**Calculated values: net spin moments per atom of crystals of two elements**

The table lists the calculated net spin moments per atom of 7 crystals of two elements, obtained with PBE in FLEUR MaX-R8.1. The structures had been relaxed with PBEsol before these calculations. Unlike the other columns, the mean atomic mass follows directly from the formula.

```
crystal	mean atomic mass (u)	net moment per atom (μB)
EuS (rock salt)	92.01	3.5
Mn3Sn (P6_3/mmc)	70.88	1.3
Ni3Pd (Fm-3m)	70.62	0.5
Al3Co2 (R-3m)	39.76	0.2
GaNi3 (Cu3Au type)	61.45	0.2
FeO (R-3m)	35.92	0.0
VSe (Cmcm)	64.96	0.0
```

The crystals with a higher mean atomic mass mostly also have a larger net spin moment per atom. VSe runs against this tendency: its mean atomic mass is higher than that of Al3Co2 (64.96 u vs. 39.76 u), but its net spin moment per atom is smaller (0.0 μB vs. 0.2 μB).